### Calculated values for crystals that contain copper, mean nearest-neighbour distance, formation energy and density

For 13 crystals that contain copper we calculated the mean nearest-neighbour distance, formation energy and density with PBE, using GPAW. The results are collected in the table below. Do not count the mean atomic mass among the computed results. It is fixed by the formula.

```
crystal              mean nearest-neighbour distance (Å)  formation energy (eV/atom)  mean atomic mass (u)  density (g/cm³)
ZnCuH4 (Cmmm)                                      1.726                        0.31                    22             4.11
Co5CuAg6 (P3m1)                                    2.630                        0.26                    84             9.51
TaCu (C2/m)                                        2.515                        0.25                   122            13.06
CuRh (WC type)                                     2.661                        0.09                    83            10.31
Co2Cu (CdI2 type)                                  2.456                        0.07                    60             8.87
NiCu (I4_1/amd)                                    2.519                        0.04                    61             8.92
AlCu2Ag (P2/m)                                     2.695                       -0.04                    65             7.59
MgCu2Sn (P6_3/mmc)                                 2.568                       -0.08                    68             6.61
In4CuAu (I422)                                     2.880                       -0.09                   120             9.17
Al4CuRu (I422)                                     2.569                       -0.31                    45             4.86
Al7Cu3Ir2Ru2 (P4mm)                                2.575                       -0.56                    69             8.46
LiTi4CuS8 (F-43m)                                  2.341                       -1.27                    37             3.35
CaCuF3 (P2/m)                                      1.989                       -2.64                    32             2.94
```

The largest mean nearest-neighbour distance in the table belongs to In4CuAu, and the smallest mean nearest-neighbour distance belongs to ZnCuH4. In most rows, a larger mean nearest-neighbour distance is paired with a higher mean atomic mass. Treat this as a tendency, not a rule. AlCu2Ag and TaCu go against this tendency. The mean nearest-neighbour distance of AlCu2Ag (2.695 Å) is larger than that of TaCu (2.515 Å), yet its mean atomic mass (65 u) is lower than the mean atomic mass of TaCu (122 u).